## Data on point defects in crystals that contain phosphorus: maximum atomic spin moment, defect formation energy and maximum gap near the Fermi level

All maximum atomic spin moment, defect formation energy and maximum gap near the Fermi level values for the 9 point defects in crystals that contain phosphorus below were calculated in VASP at the r2SCAN level.

```
crystal,crystal structure,defect,max. spin moment of an atom (μB),defect formation energy (eV),max. gap near the Fermi level (eV)
Li6PBrO5,F-43m,"Br vacancy, cell of 51 atoms",0.011,4.714,3.9
CaLiP,P-62m,"P vacancy (next to 3 Ca and 6 Li), cell of 26 atoms",0.036,4.675,0.6
MgSnP2,I-42d,"Mg vacancy, cell of 31 atoms",0.200,4.420,1.2
Al5InAs5P,Cm,"As vacancy (site 5 of 5), cell of 35 atoms",0.090,3.814,0.5
Fe3PO7,R3m,"O vacancy (3-fold site), cell of 32 atoms",4.135,3.614,0.6
AlInAsP,P3m1,"P interstitial, cell of 37 atoms",0.218,2.802,0.6
HgP4,P2_1/c,"P-on-Hg antisite, cell of 40 atoms",0.223,1.832,0.4
Cu2WP2Cl2,–,"P vacancy, sheet, cell of 27 atoms",0.471,1.540,0.4
Ag10SbPS8,Cm,"Cu interstitial, cell of 41 atoms",0.197,1.029,0.5
```

Of all the crystals in the table, the Br vacancy in Li6PBrO5 shows the highest defect formation energy (4.714 eV) and the Cu interstitial in Ag10SbPS8 the lowest (1.029 eV). There is a general tendency for the defect formation energy to be higher in crystals whose maximum gap near the Fermi level is larger. This is not without exceptions. The P interstitial in AlInAsP, whose maximum gap near the Fermi level of 0.6 eV is larger than that of the As vacancy in Al5InAs5P (0.5 eV), has a defect formation energy of 2.802 eV, which is lower than the 3.814 eV of the As vacancy in Al5InAs5P. The comparison of the Cu interstitial in Ag10SbPS8 with the P-on-Hg antisite in HgP4 yields an exception too, because the maximum gap near the Fermi level of the Cu interstitial in Ag10SbPS8 is larger (0.5 eV against 0.4 eV) and yet its defect formation energy is lower, 1.029 eV as opposed to 1.832 eV for the P-on-Hg antisite in HgP4. The defects are neutral, and their energies refer to atoms exchanged with the pure elements.